**Change in volume per atom, density of states near the Fermi level, distance to the site's neighbours and substitution energy across aluminium-doped crystals that contain silicon**

Each row is one of 13 aluminium-doped crystals that contain silicon. The columns give change in volume per atom, density of states near the Fermi level, distance to the site's neighbours and substitution energy. Every value was calculated with r2SCAN, using VASP 6.6.1.

\begin{tabular}{lrrrrrr}
\hline
crystal & crystal structure & defect & change in volume (\%) & DOS within 0.4 eV of the Fermi level (states/eV per atom) & mean distance to neighbours (Å) & substitution energy (eV) \\
\hline
TaSi2 & P6\_222 & Al-doped, cell of 27 atoms & 0.684 & 0.28 & 2.8546 & 0.034 \\
TiTaSi2 & P-6m2 & Al-doped, cell of 36 atoms & 0.429 & 0.46 & 2.8014 & 0.089 \\
ZrCuSi2 & P4/nmm & Al-doped, cell of 32 atoms & 0.543 & 0.40 & 2.7664 & 0.441 \\
HfSi2 & Cmcm & Al-doped, cell of 30 atoms & 0.405 & 0.20 & 2.7174 & -0.097 \\
CoSi2 & fluorite & Al-doped, cell of 24 atoms & 3.672 & 0.23 & 2.4962 & 2.522 \\
CoNiSi4 & Pmmn & Al-doped, cell of 24 atoms & 4.973 & 0.30 & 2.4841 & 3.962 \\
SiGe3Sn2 & P3m1 & Al-doped, cell of 24 atoms & -1.872 & 0.14 & 2.4629 & -0.080 \\
Si3Pb & P-4m2 & Al-doped, cell of 32 atoms & -1.558 & 0.19 & 2.4482 & -0.557 \\
SnGeSiC & P6\_3mc & Al-doped, cell of 32 atoms & 0.431 & 0.09 & 2.4302 & 0.744 \\
Si2Ge3C & P3m1 & Al-doped, cell of 24 atoms & 0.264 & 0.13 & 2.3686 & 0.350 \\
WSiC2 & P6\_3mc & Al-doped, cell of 32 atoms & 1.016 & 0.36 & 2.0246 & -0.061 \\
Si4GeC3 & Pmm2 & Al-doped, cell of 32 atoms & -0.034 & 0.07 & 2.0099 & -1.412 \\
SiSnC2 & R3m & Al-doped, cell of 28 atoms & -2.191 & 0.10 & 1.9652 & -1.943 \\
\hline
\end{tabular}

Al-doped TiTaSi2 has the highest density of states near the Fermi level in the table: 0.46 states/eV per atom. Al-doped Si4GeC3 has the lowest: 0.07 states/eV per atom. The density of states near the Fermi level and the distance to the site's neighbours tend to rise together. Crystals with a higher density of states near the Fermi level mostly have a larger distance to the site's neighbours.

The trend fails for Al-doped WSiC2 and Al-doped HfSi2. By density of states near the Fermi level, Al-doped WSiC2 is ahead: 0.36 states/eV per atom against 0.20 states/eV per atom. By distance to the site's neighbours, the result is smaller for Al-doped WSiC2: 2.0246 Å against 2.7174 Å. The tendency also breaks for Al-doped ZrCuSi2 and Al-doped TaSi2. Al-doped ZrCuSi2 leads in density of states near the Fermi level with 0.40 states/eV per atom to 0.28 states/eV per atom. Its distance to the site's neighbours of 2.7664 Å is nonetheless smaller than the 2.8546 Å found for Al-doped TaSi2. Mean density of states near the Fermi level: 0.11 states/eV per atom for the 4 crystals that contain germanium, 0.28 states/eV per atom for all others. All defects are in the neutral state. Energies are given for exchange of atoms with the pure elements.